### Crystals with the fcc structure: calculated density and lattice parameter a

The table below lists 11 crystals with the fcc structure together with their density and lattice parameter a, all of which were calculated with BLYP+D3(BJ) in VASP.

<table>
<tr><th>crystal</th><th>density (g/cm³)</th><th>a (Å)</th></tr>
<tr><td>Ir</td><td>22.03</td><td>3.870</td></tr>
<tr><td>Cu</td><td>9.46</td><td>3.547</td></tr>
<tr><td>Os</td><td>21.91</td><td>3.864</td></tr>
<tr><td>Hf</td><td>13.89</td><td>4.402</td></tr>
<tr><td>W</td><td>18.89</td><td>4.013</td></tr>
<tr><td>Ti</td><td>5.12</td><td>3.959</td></tr>
<tr><td>Pt</td><td>20.95</td><td>3.955</td></tr>
<tr><td>Al</td><td>2.88</td><td>3.961</td></tr>
<tr><td>Cs</td><td>2.05</td><td>7.555</td></tr>
<tr><td>Rb</td><td>1.71</td><td>6.929</td></tr>
<tr><td>Nb</td><td>8.73</td><td>4.135</td></tr>
</table>

As a tendency, the crystals whose density is higher show a smaller lattice parameter a, even if a few do not fit. Compare Hf with Ti: Hf has the higher density, 13.89 g/cm³ against 5.12 g/cm³, while its lattice parameter a of 4.402 Å is larger than the 3.959 Å of Ti. Likewise, Pt has a higher density than Cu, at 20.95 g/cm³ compared with 9.46 g/cm³, and yet the lattice parameter a of Pt (3.955 Å) is larger than that of Cu (3.547 Å).